Record of birefringence, minimum direct gap and mean nearest-neighbour distance for crystals that contain germanium

This entry records the birefringence, minimum direct gap and mean nearest-neighbour distance of 6 crystals that contain germanium. The values came from PBEsol calculations run in VASP 6.6.1.

| crystal | structure | birefringence, extraordinary less ordinary index | minimum direct gap (eV) | mean nearest-neighbour distance (Å) |
|---|---|---|---|---|
| V4Co4SiGe3 | P-43m | 0.000 | 0.95 | 2.3396 |
| ZrPdGe | half-Heusler | 0.000 | 1.22 | 2.6383 |
| HfSi4GeN8 | I-4 | 0.002 | 2.51 | 1.7673 |
| GeO2 | I-42d | 0.012 | 4.02 | 1.7539 |
| GeC | wurtzite | 0.060 | 2.90 | 1.9724 |
| Hf2GeN4 | I-42d | 0.112 | 1.53 | 1.9194 |

The table showed a tendency for the mean nearest-neighbour distance to be smaller in crystals whose minimum direct gap was larger. One case ran the other way: ZrPdGe, with the larger minimum direct gap (1.22 eV against 0.95 eV for V4Co4SiGe3), had a mean nearest-neighbour distance of 2.6383 Å, larger than the 2.3396 Å of V4Co4SiGe3.